Densities of states at the Fermi level of crystals that contain tungsten

Table of densities of states at the Fermi level, calculated with LDA in Quantum ESPRESSO 7.5, covering 8 crystals that contain tungsten. The mean atomic mass is not a calculated result but follows from the formula.

| crystal | structure | mean atomic mass (u) | DOS at the Fermi level (states/eV per atom) |
|---|---|---|---|
| PtW | P4/nmm | 189 | 0.520 |
| AlW3 | Fm-3m | 145 | 0.826 |
| AlW | Cmme | 105 | 0.587 |
| IrW | P4/nmm | 188 | 0.631 |
| TiWO4 | Cmmm | 49 | 0.558 |
| ReW2 | Fmmm | 185 | 0.768 |
| WC | zinc blende | 98 | 0.480 |
| HfWO4 | Cmmm | 71 | 0.724 |

Plotted against the density of states at the Fermi level, the mean atomic mass would show no clear pattern for these entries. Range of density of states at the Fermi level: from 0.480 states/eV per atom for WC up to 0.826 states/eV per atom for AlW3.